# Calculated formation energy, degree of spin polarisation near the Fermi level and net spin moment per atom for crystals that contain nickel

I ran WC calculations in GPAW for 7 crystals that contain nickel, and the table collects their formation energy, degree of spin polarisation near the Fermi level and net spin moment per atom.

| crystal | structure | formation energy (eV/atom) | degree of spin polarisation (%) | net moment per atom (μB) |
|---|---|---|---|---|
| VNiSi | half-Heusler | −0.3611 | 78.66 | 0.288 |
| NbCo2Ni | P4/mmm | −0.2580 | 51.15 | 0.185 |
| FeNiAs | P-62m | −0.1608 | 54.93 | 0.483 |
| FeNiPt2 | P4/mmm | −0.1462 | 27.83 | 0.990 |
| FeNi | CsCl type | 0.1061 | 78.72 | 1.730 |
| FeNiAu2 | P4/mmm | 0.1309 | 45.16 | 0.798 |
| NiAg | P4/mmm | 0.2796 | 55.61 | 0.140 |

The highest formation energy in the table belongs to NiAg (0.2796 eV/atom), the lowest to VNiSi (−0.3611 eV/atom). In this set, net spin moment per atom and formation energy do not seem to be related in any clear way.